The volume per atom and degree of spin polarisation near the Fermi level shown here for 8 crystals that contain nickel are calculated values. SIESTA was used, with vdW-DF-C09 as the method.

<table>
<tr><th>crystal</th><th>structure</th><th>volume per atom (Å³)</th><th>degree of spin polarisation (%)</th></tr>
<tr><td>NiPt</td><td>R-3m</td><td>13.12</td><td>62.22</td></tr>
<tr><td>Co2NiRh</td><td>Pmm2</td><td>11.43</td><td>31.88</td></tr>
<tr><td>NiPt</td><td>WC type</td><td>13.14</td><td>75.21</td></tr>
<tr><td>FeCoNiPt</td><td>Pmm2</td><td>11.98</td><td>59.71</td></tr>
<tr><td>Co2NiAg</td><td>Pmm2</td><td>12.15</td><td>71.95</td></tr>
<tr><td>ZnNiPt2</td><td>P4/mmm</td><td>13.44</td><td>0.56</td></tr>
<tr><td>Co2NiCu</td><td>Pmm2</td><td>10.67</td><td>69.49</td></tr>
<tr><td>Co2NiPd</td><td>Pmm2</td><td>11.65</td><td>71.77</td></tr>
</table>

- The volume per atom of ZnNiPt2, 13.44 Å³, is the largest value in the table. At the other end, 10.67 Å³ is obtained for Co2NiCu.
- In this table, volume per atom and degree of spin polarisation near the Fermi level do not appear to be related in any clear way.
- Among the listed crystals, 5 contain cobalt. Their mean volume per atom is 11.58 Å³, against 13.23 Å³ for the others.